### Crystals that contain germanium and their calculated volume per atom, formation energy and density

The table below lists the volume per atom, formation energy and density of 15 crystals that contain germanium, all of which were calculated with SevenNet-l3i5 in SevenNet.

| crystal | structure | volume per atom (Å³) | formation energy (eV/atom) | density (g/cm³) |
|---|---|---|---|---|
| Pt4Si3Ge3 | P-6m2 | 17.190 | −0.452 | 10.457 |
| Pt2SiGe3 | Pn-3m | 17.608 | −0.346 | 9.998 |
| TaWSi3Ge | P4mm | 14.532 | −0.284 | 9.935 |
| HfCo5NiGe6 | Cmm2 | 13.275 | −0.349 | 9.311 |
| Cr2MoGe6 | C222 | 14.797 | −0.014 | 7.927 |
| Ti4Ni4PtSiGe2 | Pm | 14.026 | −0.712 | 7.840 |
| CeLuMgGe2 | Cmmm | 22.739 | −0.692 | 7.078 |
| RuSiGe | half-Heusler | 16.233 | −0.216 | 6.881 |
| Ge2SnTe3 | P-3m1 | 29.038 | −0.144 | 6.164 |
| GeO2 | fluorite | 9.548 | −1.001 | 6.065 |
| SrGeO3 | cubic perovskite | 11.491 | −2.191 | 6.019 |
| Ge3Sb4 | P31c | 31.851 | 0.178 | 5.250 |
| YAlGe | I4_1md | 21.142 | −0.627 | 4.936 |
| LiNbGeO5 | Pnma | 12.836 | −2.181 | 4.083 |
| Si3GeC2 | Imm2 | 13.653 | 0.081 | 3.667 |

Within the table, Pt4Si3Ge3 has the highest density, at 10.457 g/cm³, while Si3GeC2 has the lowest, at 3.667 g/cm³. Sorting the crystals by density does not bring their volume per atom into any recognizable order. To obtain the density in g/cm³, the mean atomic mass in u is divided by the volume per atom in Å³, and the quotient is multiplied by 1.6605. A close match in density between Ge2SnTe3 and GeO2, 6.164 g/cm³ compared with 6.065 g/cm³, does not carry over to the volume per atom, which is 29.038 Å³ for the former and 9.548 Å³ for the latter.